## Computed lattice parameter b, formation energy and lattice parameter a for a set of crystals of space group P2_1/c that contain nitrogen

Calculations with PBEsol, carried out in Quantum ESPRESSO 7.5, gave the lattice parameter b, formation energy and lattice parameter a of 7 crystals of space group P2_1/c that contain nitrogen shown in the table.

\begin{tabular}{lrrr}
\hline
crystal & b (Å) & formation energy (eV/atom) & a (Å) \\
\hline
LiScBr2N2 & 7.04 & -1.048 & 5.18 \\
ZnGeN2 & 6.37 & -0.250 & 5.48 \\
SrSiN2 & 7.25 & -1.336 & 5.93 \\
LiScN2F2 & 5.03 & -1.943 & 5.10 \\
TaNO & 5.02 & -2.066 & 4.94 \\
LiScN2Cl2 & 6.42 & -1.179 & 5.17 \\
LiScI2N2 & 7.80 & -0.875 & 5.19 \\
\hline
\end{tabular}

In most cases, a larger lattice parameter a was accompanied by a larger lattice parameter b. The trend was broken by ZnGeN2 and LiScBr2N2: although the lattice parameter a was larger for ZnGeN2 (5.48 Å) than for LiScBr2N2 (5.18 Å), the lattice parameter b of ZnGeN2 was smaller, at 6.37 Å against 7.04 Å. A similar lattice parameter a did not imply a similar lattice parameter b: LiScN2Cl2 (5.17 Å) and LiScI2N2 (5.19 Å) had values of lattice parameter b of 6.42 Å and 7.80 Å, respectively.